# Results for single layers: mean nearest-neighbour distance and electron affinity

For 9 single layers, the mean nearest-neighbour distance and electron affinity were calculated with PBE using GPAW. The results are tabulated below.

\begin{tabular}{lrr}
\hline
crystal & mean nearest-neighbour distance (Å) & electron affinity (eV) \\
\hline
CdSn2PbCl8 & 2.77 & 4.09 \\
In2ICl & 3.01 & 2.82 \\
Pb4TeSe3 & 2.86 & 3.44 \\
InI & 3.24 & 2.75 \\
V3ReS8 & 2.36 & 5.81 \\
Hf2Sn2TeSe4S3 & 2.59 & 5.72 \\
AlGa2Se2S & 2.41 & 3.77 \\
Sb2Te2S & 2.96 & 4.30 \\
VS2 & 2.37 & 5.89 \\
\hline
\end{tabular}

Across the table, the mean nearest-neighbour distance ranged from 2.36 Å for V3ReS8 to 3.24 Å for InI. Where the mean nearest-neighbour distance was larger, the electron affinity was usually smaller. Sb2Te2S and AlGa2Se2S went against this tendency. Sb2Te2S had the larger mean nearest-neighbour distance (2.96 Å against 2.41 Å), yet its electron affinity (4.30 eV) was larger than that of AlGa2Se2S (3.77 eV).